### Calculated minimum direct gap and density of crystals with the rock-salt structure

Listed below are 12 crystals with the rock-salt structure and their minimum direct gap and density, each computed in VASP with PW91.

```
crystal  minimum direct gap (eV)  density (g/cm³)
PbSe                        0.39            7.949
PbTe                        0.81            7.867
BaTe                        1.99            5.005
BaS                         2.29            4.193
MgSe                        2.44            4.114
SrTe                        2.48            4.713
CaTe                        2.62            4.272
NaBr                        4.10            3.133
AlN                         5.47            4.042
KF                          6.06            2.440
NaF                         6.16            2.699
LiF                         8.90            2.576
```

An inverse relation between minimum direct gap and density is observed: a larger minimum direct gap mostly goes with a lower density. This does not hold for SrTe compared with BaS. With a larger minimum direct gap, 2.48 eV versus 2.29 eV, SrTe nonetheless has a higher density, 4.713 g/cm³ versus 4.193 g/cm³.